# Computed density of states near the Fermi level, maximum atomic spin moment and degree of spin polarisation near the Fermi level of selected crystals of space group R-3m

13 crystals of space group R-3m are listed below with their density of states near the Fermi level, maximum atomic spin moment and degree of spin polarisation near the Fermi level. All values were calculated with PW91 in FLEUR MaX-R8.1. Before these calculations, each structure was relaxed with PBE.

```
crystal,DOS within 0.2 eV of the Fermi level (states/eV per atom),max. spin moment of an atom (μB),degree of spin polarisation (%)
CrW3N4,0.44,2.548,14
Fe2Co4SiPb,0.62,2.708,24
Fe2Co4SiSb,0.60,2.710,24
Co3Rh,1.24,1.824,51
Nb3CrN4,0.49,2.210,1
Co3Pd,1.16,1.818,71
In2Fe3,0.93,2.203,49
Co3Ir,1.34,1.785,35
Ni4Pt,1.65,0.737,77
FeCo,1.10,2.509,59
ZnCoO2,0.72,2.548,100
NaTiS2,0.55,0.505,30
FeNi,0.91,2.556,60
```

Range of the density of states near the Fermi level: from 0.44 states/eV per atom for CrW3N4 to 1.65 states/eV per atom for Ni4Pt. A higher degree of spin polarisation near the Fermi level mostly goes with a higher density of states near the Fermi level in this table. ZnCoO2 has a higher degree of spin polarisation near the Fermi level than Co3Ir (100 % against 35 %). Its density of states near the Fermi level is nevertheless lower: 0.72 states/eV per atom against 1.34 states/eV per atom.